The table summarizes the Fermi velocity and lattice parameter a computed for 6 crystals of the Cu3Au type that contain platinum, using the PBE method as implemented in VASP 6.6.1.

| crystal | mean Fermi velocity (×10⁵ m/s) | a (Å) |
|---|---|---|
| YPt3 | 3.99 | 4.1202 |
| InPt3 | 3.85 | 4.0485 |
| LuPt3 | 3.84 | 4.0862 |
| AlPt3 | 3.75 | 3.9169 |
| GaPt3 | 3.39 | 3.9413 |
| VPt3 | 2.53 | 3.9169 |

Crystals with a higher Fermi velocity tend to show a larger lattice parameter a as well. An exception is provided by InPt3 and LuPt3: InPt3 has the higher Fermi velocity (3.85 ×10⁵ m/s against 3.84 ×10⁵ m/s), yet its lattice parameter a is smaller (4.0485 Å against 4.0862 Å). In the series AlPt3 3.9169 Å, GaPt3 3.9413 Å, InPt3 4.0485 Å, where a single element is replaced by the next member down its group, the lattice parameter a increases at every step.